The table below lists the transverse speed of sound, elastic constant C13, c-axis phonon-limited resistivity at 300 K and c-axis product of resistivity and mean free path of 8 crystals of space group P3m1, all calculated with PBEsol in the unnamed plane-wave code.

```
crystal   transverse speed of sound (km/s)  C13 (GPa)  c-axis phonon-limited resistivity at 300 K (μΩ cm)  c-axis product of resistivity and mean free path (×10⁻¹⁶ Ω m²)
InCuPd2                                2.0        110                                                14.6                                                          15.230
Al3NiPt                                3.3         88                                                 7.9                                                          23.645
ZrMoN                                  3.8        142                                                17.1                                                          14.662
AlCuAgIr                               2.5        106                                                10.9                                                          11.557
HfTi2CN2                               4.7        166                                                20.6                                                          10.542
NbVCO                                  4.3        143                                                60.2                                                          22.233
ZrHfTiN3                               4.3        190                                                16.6                                                           8.735
TaNb2WC2                               3.4        157                                                18.9                                                          13.388
```

If we compare the transverse speed of sound with the elastic constant C13, we find that the two rise together for the most part. Al3NiPt does not fit this tendency: its transverse speed of sound is higher than that of InCuPd2 (3.3 km/s against 2.0 km/s), yet its elastic constant C13 is lower (88 GPa against 110 GPa). Grouping by whether they contain nitrogen, we find a mean transverse speed of sound of 4.3 km/s for the 3 that do and 3.1 km/s for those that do not.